For 11 crystals that contain indium we have calculated the shear modulus, minimum optical phonon frequency, formation energy and bulk modulus with PET-OMat-S, and the runs were done in UPET 0.3.1. The results are tabulated below.

| crystal | structure | shear modulus (GPa) | min. optical phonon at Γ (cm⁻¹) | formation energy (eV/atom) | bulk modulus (GPa) |
|---|---|---|---|---|---|
| GaInSbAs | Pmm2 | 25 | 49 | -0.168 | 45.22 |
| In2Ag3Bi2 | C2/m | 9 | 24 | 0.093 | 50.50 |
| AlGa2In2As5 | R3m | 31 | 33 | -0.296 | 54.82 |
| YSc4InN6 | P4mm | 119 | 93 | -1.528 | 170.87 |
| In4As3P | R3m | 27 | 36 | -0.228 | 50.25 |
| Sc3Al3In2N8 | Pm | 61 | 95 | -1.111 | 144.10 |
| Y4AlInN6 | P3m1 | 37 | 56 | -1.202 | 119.12 |
| NbInS4 | R-3m | 42 | -34 | -0.479 | 77.55 |
| In2S3 | R-3c | 22 | 56 | -0.527 | 69.94 |
| LiIn3Pt2 | R3m | 15 | 41 | -0.498 | 74.67 |
| LiIn2Ru | Heusler | 37 | 135 | -0.132 | 90.16 |

Where the formation energy is higher, the bulk modulus is mostly lower, though not in every case. LiIn2Ru goes against this: its formation energy is higher than that of AlGa2In2As5 (-0.132 eV/atom against -0.296 eV/atom), yet its bulk modulus is higher (90.16 GPa against 54.82 GPa). In the table below, any negative phonon frequency is an imaginary one. Where one appears, the structure is not stable as it stands.